Maximum zone-centre phonon frequency without LO shift and lattice parameter a of crystals of space group P6_3/mmc that contain nitrogen

For 10 crystals of space group P6_3/mmc that contain nitrogen, the maximum zone-centre phonon frequency without LO shift and lattice parameter a given below were calculated with PBEsol, using VASP.

| crystal | max. phonon at Γ, no LO shift (cm⁻¹) | a (Å) |
|---|---|---|
| Zr2SN2 | 629.8 | 3.5956 |
| Nb2AlN | 624.0 | 2.9796 |
| Sn2SN2 | 569.4 | 3.5591 |
| SrCuN | 277.3 | 3.6406 |
| WN2 | 1138.4 | 2.9054 |
| ZnWN2 | 727.1 | 2.8972 |
| Ti3AlN2 | 586.2 | 2.9701 |
| ZnMoN2 | 722.6 | 2.8919 |
| Li3N | 617.3 | 3.5237 |
| YTi2N | 566.9 | 3.0650 |

Of the crystals listed, WN2 has the highest maximum zone-centre phonon frequency without LO shift (1138.4 cm⁻¹) and SrCuN the lowest (277.3 cm⁻¹). Where the maximum zone-centre phonon frequency without LO shift is higher, the lattice parameter a is mostly smaller. Contrary to this tendency, the lattice parameter a of Zr2SN2 (3.5956 Å) is larger than that of Ti3AlN2 (2.9701 Å), even though the maximum zone-centre phonon frequency without LO shift of Zr2SN2 (629.8 cm⁻¹) is higher than that of Ti3AlN2 (586.2 cm⁻¹).